For 16 crystals of the Cu3Au type, the table gives the lattice parameter a and Poisson's ratio as calculated with SevenNet-l3i5 using SevenNet.

| crystal | a (Å) | Poisson's ratio |
|---|---|---|
| Au3Pt | 4.11 | 0.420 |
| CuAu3 | 4.05 | 0.419 |
| CaSn3 | 4.78 | 0.414 |
| Fe3Pt | 3.74 | 0.411 |
| Pt3Pb | 4.13 | 0.395 |
| ScIn3 | 4.54 | 0.393 |
| InPt3 | 4.05 | 0.382 |
| ZrAl3 | 4.11 | 0.378 |
| Ag3Pt | 4.10 | 0.355 |
| NiIr3 | 3.79 | 0.346 |
| FeCo3 | 3.55 | 0.343 |
| Cu3Pt | 3.72 | 0.341 |
| Ni3Ir | 3.60 | 0.333 |
| Ni3Si | 3.50 | 0.332 |
| MnNi3 | 3.56 | 0.329 |
| Mn3Sb | 3.81 | 0.296 |

Of the crystals listed, Au3Pt has the highest Poisson's ratio, at 0.420, and Mn3Sb the lowest, at 0.296. As a rule, the lattice parameter a is larger where the Poisson's ratio is higher, with some exceptions. Fe3Pt runs against this: its Poisson's ratio is higher than that of Ag3Pt (0.411 against 0.355), yet its lattice parameter a is smaller (3.74 Å against 4.10 Å). FeCo3 and Mn3Sb form a further exception: FeCo3 has the higher Poisson's ratio (0.343 against 0.296), yet its lattice parameter a is smaller than that of Mn3Sb (3.55 Å against 3.81 Å). With almost equal Poisson's ratio, 0.414 for CaSn3 and 0.411 for Fe3Pt, the two differ clearly in lattice parameter a: 4.78 Å against 3.74 Å. A mean Poisson's ratio of 0.335 holds for the 4 crystals that contain nickel, and one of 0.379 for the others. With one element replaced by the next in its group, the Poisson's ratio grows each time: Cu3Pt 0.341, Ag3Pt 0.355, Au3Pt 0.420.